Results for the volume per atom and density of crystals of space group P4/mmm

For 16 crystals of space group P4/mmm, the volume per atom and density were computed at the r2SCAN+rVV10 level with VASP 6.6.1. The values are given in the table. The mean atomic mass in the table was obtained directly from the formula and not from the calculations.

```
crystal	volume per atom (Å³)	mean atomic mass (u)	density (g/cm³)
Al2PN	12.3	25	3.33
LaScAl2O6	10.1	33	5.51
TiAl	16.0	37	3.89
CoNiSi4	12.6	38	5.06
LiInO	13.2	46	5.80
TiAl2Mo	15.5	49	5.30
YInN2	13.7	58	7.02
HfTiN2	10.6	64	9.97
Cd2SO	16.7	68	6.79
ScAlRh2	14.7	69	7.82
NaBiS2	22.5	74	5.47
Ba2SO	27.6	81	4.86
Cd4Se3S	22.1	90	6.75
Sb	29.1	122	6.95
IrRu	13.8	147	17.61
AuPd	16.0	152	15.73
```

The data showed a general tendency for the volume per atom to be larger where the mean atomic mass was higher. The comparison of HfTiN2 with TiAl ran counter to this: a mean atomic mass of 64 u against 37 u came with a volume per atom of 10.6 Å³ against 16.0 Å³, so the volume per atom of HfTiN2 was smaller. A further exception was found for IrRu and Cd2SO: IrRu had the higher mean atomic mass (147 u against 68 u), yet its volume per atom of 13.8 Å³ was smaller than the 16.7 Å³ of Cd2SO.